Here we have 8 films with (0001) faces. For each one the table gives the mean nearest-neighbour distance and work function. These are calculated values, from LDA runs in CP2K.

```
crystal       crystal structure                     film  mean nearest-neighbour distance (Å)  work function (eV)
In(0001)               P6_3/mmc                   19.0 Å                               3.2277               4.114
In3Sn2(0001)                  –  14 Å, Sn at the surface                               3.1806               4.450
Sc(0001)                    hcp                   10.2 Å                               3.0664               3.718
SnSb(0001)                    –   7 Å, Sn at the surface                               2.8396               4.586
Te(0001)                 P3_121                    9.9 Å                               2.8193               4.629
Al(0001)               P6_3/mmc                    4.7 Å                               2.7898               4.340
Ni3Sn(0001)            P6_3/mmc                    8.4 Å                               2.4740               4.965
VSi2(0001)               P6_222                    6.3 Å                               2.4565               4.615
```

- Which crystal has the largest work function? It is Ni3Sn(0001), at 4.965 eV. The smallest belongs to Sc(0001), at 3.718 eV.
- A rough rule holds in this set. A larger work function tends to come with a smaller mean nearest-neighbour distance. Treat it as a tendency only.
- The trend does not hold for every pair. Compare SnSb(0001) with Al(0001). The work function of SnSb(0001) is 4.586 eV, that of Al(0001) is 4.340 eV. But the mean nearest-neighbour distance of SnSb(0001) is larger, at 2.8396 Å against 2.7898 Å.
- Compare two groups. Group one: the 3 crystals that contain tin, with a mean work function of 4.667 eV. Group two: the rest, with 4.283 eV.